**Crystals of three elements and their density, mean nearest-neighbour distance and maximum atomic spin moment**

For 9 crystals of three elements, density, mean nearest-neighbour distance and maximum atomic spin moment were calculated with VASP at the r2SCAN level, and the results are collected below. Only the mean atomic mass does not come from the calculations, since it follows directly from the formula.

| crystal | mean atomic mass (u) | density (g/cm³) | mean nearest-neighbour distance (Å) | max. spin moment of an atom (μB) |
|---|---|---|---|---|
| TaFeO4 (Cmm2) | 50.1 | 7.5 | 1.958 | 4.164 |
| SrCo3O4 (P4/mmm) | 41.1 | 5.1 | 2.043 | 2.665 |
| CoNi6Sn (P4/mmm) | 66.2 | 9.4 | 2.489 | 2.123 |
| HfVN2 (P4/mmm) | 64.4 | 10.4 | 2.175 | 1.886 |
| TiNbCo4 (F-43m) | 62.8 | 8.3 | 2.511 | 1.448 |
| Zr2TiGe (Heusler) | 75.7 | 6.5 | 2.920 | 1.442 |
| Co2RhW (P4/mmm) | 101.2 | 13.5 | 2.590 | 0.751 |
| TiCoGe (P-62m) | 59.8 | 7.3 | 2.454 | 0.654 |
| ZnCo2Ge (Heusler) | 64.0 | 9.3 | 2.456 | 0.553 |

Crystals with a larger mean nearest-neighbour distance mostly have a higher mean atomic mass as well, though not in every case. The trend does not hold for TiNbCo4 and HfVN2. Although TiNbCo4 has the larger mean nearest-neighbour distance (2.511 Å against 2.175 Å), its mean atomic mass is lower: 62.8 u against 64.4 u. The largest mean nearest-neighbour distance in the table belongs to Zr2TiGe, at 2.920 Å, and the smallest to TaFeO4, at 1.958 Å.